## Calculated minimum direct gaps for crystals that contain rhenium

Below are calculated values of the minimum direct gaps for 6 crystals that contain rhenium, obtained with HSE06@PBE in GPAW. Each structure was first relaxed with PBE, and these calculations started from the result. The mean atomic mass listed in the table is taken from the formula rather than from the calculations.

| crystal | minimum direct gap (eV) | mean atomic mass (u) |
|---|---|---|
| AgReS4 (I4_1/amd) | 2.03 | 70.39 |
| RbReO4 (I4_1/a) | 6.00 | 55.95 |
| Li2IrReO6 (R-3) | 1.47 | 48.83 |
| NaReO4 (I4_1/a) | 5.45 | 45.53 |
| BaReH9 (P6_3/mmc) | 4.96 | 30.24 |
| SrReH9 (P6_3/mmc) | 4.81 | 25.72 |

Across this set, knowing the minimum direct gap of a crystal says little about its mean atomic mass.